The table lists the net spin moment per atom, volume per atom and formation energy of 8 crystals that contain gallium, calculated with PBE in VASP.

| crystal | net moment per atom (μB) | volume per atom (Å³) | formation energy (eV/atom) |
|---|---|---|---|
| Ga3Ni12Sn (P4/mmm) | 0.161 | 11.80 | −0.252 |
| Ti2MnGaSi3 (Cmcm) | 0.235 | 14.41 | −0.485 |
| Mn4GaP8 (I4_1/a) | 0.046 | 14.81 | −0.153 |
| ScGaFe (Amm2) | 0.476 | 15.74 | −0.429 |
| YGaNi2 (Pnma) | 0.000 | 16.17 | −0.530 |
| Cr4Al13Ga4 (F-43m) | 0.044 | 16.21 | −0.057 |
| YGa3FeGe (I4mm) | 0.000 | 18.05 | −0.404 |
| CaGaFe (P-3m1) | 0.000 | 20.82 | 0.014 |

Among these crystals, the volume per atom was largest for CaGaFe, with 20.82 Å³, and smallest for Ga3Ni12Sn, with 11.80 Å³. In general, a larger volume per atom went together with a smaller net spin moment per atom, although not in every case.

The tendency did not hold for ScGaFe compared with Ga3Ni12Sn: with a larger volume per atom (15.74 Å³ against 11.80 Å³), ScGaFe had a larger net spin moment per atom, 0.476 μB against 0.161 μB. The mean volume per atom was 18.20 Å³ among the 3 crystals that contain iron and 14.68 Å³ among the others.